For 10 point defects in crystals that contain gallium we computed the gap between filled and empty levels and maximum atomic spin moment at the HSE06 level in VASP. The results are given in the following table. Before these calculations, all structures were relaxed with PBEsol.

```
crystal   crystal structure                                                                                                     defect  gap between filled and empty levels (eV)  max. spin moment of an atom (μB)
GaAl3N4               Pm-3m                                                                                  C-doped, cell of 32 atoms                                      0.00                              0.19
AlGaInP3                 Cm  In-on-P antisite (next to 2 Al, 1 Ga and 1 In), +1.6% biaxial strain in the (100) plane, cell of 36 atoms                                      0.00                              0.35
Al5GaSb6                 Cm                                                                 Sb vacancy (site 6 of 6), cell of 35 atoms                                      0.00                              0.07
GaAlP2                 P3m1                                                                                 Si-doped, cell of 36 atoms                                      0.08                              0.11
GaTe                      –                                                                 Ga-on-Te antisite, sheet, cell of 36 atoms                                      0.16                              0.16
GaS                       –                                                                          Ge-doped, sheet, cell of 36 atoms                                      0.48                              0.19
AlGaO3                    –                                                                          Sn-doped, sheet, cell of 35 atoms                                      0.55                              0.19
GaAlSb2                P3m1                                                                        Sb-on-Ga antisite, cell of 36 atoms                                      0.63                              0.00
GaIn2N3                P3m1                                                                 In vacancy (site 1 of 4), cell of 35 atoms                                      0.76                              0.53
GaSe                      –                                                                 Ga-on-Se antisite, sheet, cell of 32 atoms                                      0.97                              0.17
```

If we take only the 6 crystals that contain aluminium, the mean gap between filled and empty levels is 0.21 eV. For the rest it is 0.59 eV. The maximum atomic spin moment and the gap between filled and empty levels appear unrelated in this table, at least in any clear way.